Calculated density of states near the Fermi level and work function of films with (110) faces

The table below lists the density of states near the Fermi level and work function of 8 films with (110) faces, which I calculated with PBE in VASP 6.6.1.

| crystal | crystal structure | film | DOS within 0.2 eV of the Fermi level (states/eV per atom) | work function (eV) |
|---|---|---|---|---|
| Co2Pd7(110) | – | 12 Å, Co at the surface | 1.6 | 4.24 |
| Ni2AuIr(110) | Pmmm | 8.7 Å | 1.5 | 5.22 |
| Nb(110) | bcc | 14.0 Å | 1.4 | 4.52 |
| TaMo2(110) | Fmmm | 6.6 Å | 1.1 | 3.93 |
| Ta3Mo3N4(110) | P4mm | 4.3 Å | 0.9 | 3.51 |
| Fe5Ni4Pt(110) | Pmmm | 6.3 Å | 0.9 | 4.89 |
| Al3Ru5Si2(110) | – | 11 Å, Si at the surface | 0.8 | 4.76 |
| AlNi(110) | – | 10 Å, Al at the surface | 0.5 | 4.76 |

If there is a connection between density of states near the Fermi level and work function in these crystals, the table does not show it clearly.